The table lists surface energy and work function for 12 films with (11-20) faces that contain bismuth, calculated with PBEsol in VASP.

| crystal | crystal structure | film | surface energy (J/m²) | work function (eV) |
|---|---|---|---|---|
| BiSbTe(11-20) | P3m1 | 4.4 Å | 0.336 | 4.29 |
| GeBiTe2(11-20) | R-3m | 8.3 Å | 0.345 | 4.19 |
| Bi3Se2S(11-20) | P-3m1 | 6.8 Å | 0.388 | 4.26 |
| Na6BiSb(11-20) | P-6m2 | 8.0 Å | 0.409 | 3.55 |
| Ga2BiAs(11-20) | R3m | 6.4 Å | 0.472 | 4.57 |
| Bi4Te3(11-20) | R-3m | 11.1 Å | 0.505 | 4.29 |
| PtBi(11-20) | NiAs type | 4.4 Å | 0.541 | 3.62 |
| CuBi(11-20) | NiAs type | 4.3 Å | 0.611 | 4.07 |
| GaCu2Bi(11-20) | P-6m2 | 4.1 Å | 0.637 | 4.22 |
| Li4InAg2Bi(11-20) | R3m | 11.6 Å | 0.682 | 3.82 |
| Pd2PtBi3(11-20) | R-3c | 3.7 Å | 0.688 | 4.69 |
| NiBi(11-20) | NiAs type | 8.2 Å | 0.928 | 4.37 |

Surface energy and work function show no clear relation in this table. Of all entries, NiBi(11-20) shows the highest surface energy (0.928 J/m²) and BiSbTe(11-20) the lowest (0.336 J/m²).